Boron vacancies and their defect formation energy and outward shift of the neighbours

The defect formation energy and outward shift of the neighbours were calculated for 9 boron vacancies. The method is LDA. The program is VASP.

\begin{tabular}{lrrrr}
\hline
crystal & crystal structure & defect & defect formation energy (eV) & mean outward shift of neighbours (Å) \\
\hline
LaB4C2 & P4/mmm & B vacancy, cell of 27 atoms & -0.6 & 0.0 \\
LuNi2B2C & I4/mmm & B vacancy, cell of 29 atoms & 2.1 & -0.2 \\
MgB2 & P6/mmm & B vacancy, cell of 23 atoms & 1.9 & 0.3 \\
BP & wurtzite & B vacancy, cell of 35 atoms & 3.7 & 0.0 \\
B2PN & R3m & B vacancy (next to 3 N and 1 P), cell of 27 atoms & 0.8 & 0.2 \\
AlRe2B2 & Cmmm & B vacancy, cell of 24 atoms & -0.8 & -0.1 \\
Mo2BC & R-3m & B vacancy, cell of 27 atoms & 0.0 & 0.1 \\
GaB2AsN2 & Cm & B vacancy (2-fold site), cell of 35 atoms & 0.7 & 0.4 \\
NbReB4 & P-6m2 & B vacancy (site 1 of 6), cell of 47 atoms & 2.3 & 0.1 \\
\hline
\end{tabular}

There is no clear link between the defect formation energy and the outward shift of the neighbours here.

We treat neutral defects only. The energies assume exchange of atoms with the pure elements.